### Crystals that contain tantalum, calculated volume per atom, density and formation energy

Below are the volume per atom, density and formation energy of 10 crystals that contain tantalum. The values come from PBEsol calculations done in Quantum ESPRESSO 7.5, not from measurement.

| crystal | structure | volume per atom (Å³) | density (g/cm³) | formation energy (eV/atom) |
|---|---|---|---|---|
| TaAl10W | P312 | 15.5 | 5.660 | -0.1697 |
| Sc3Ta3Al2N2 | Amm2 | 15.3 | 8.241 | -0.8676 |
| ZrTaSi2 | Immm | 16.4 | 8.287 | -0.4527 |
| TaVN2 | Amm2 | 9.6 | 11.287 | -1.3449 |
| TaCrN2 | P-6m2 | 9.4 | 11.510 | -0.8817 |
| Ta5NbN6 | R3 | 12.8 | 11.703 | -0.9145 |
| TaNbNi2 | P4/mmm | 13.8 | 11.764 | -0.1643 |
| TaNb3Bi4 | Pmm2 | 22.5 | 11.977 | 0.3146 |
| Ta2CN | P3m1 | 13.3 | 12.133 | -0.4081 |
| Ta12Si2GeSn | Fm-3 | 16.9 | 14.833 | -0.2155 |

As a rule, the volume per atom tends to be larger where the formation energy is higher. An example that does not fit is TaNbNi2, whose formation energy (-0.1643 eV/atom) is higher than that of ZrTaSi2 (-0.4527 eV/atom), although its volume per atom (13.8 Å³) is smaller than that of ZrTaSi2 (16.4 Å³). Of all entries, TaNb3Bi4 has the largest volume per atom (22.5 Å³), while TaCrN2 has the smallest (9.4 Å³).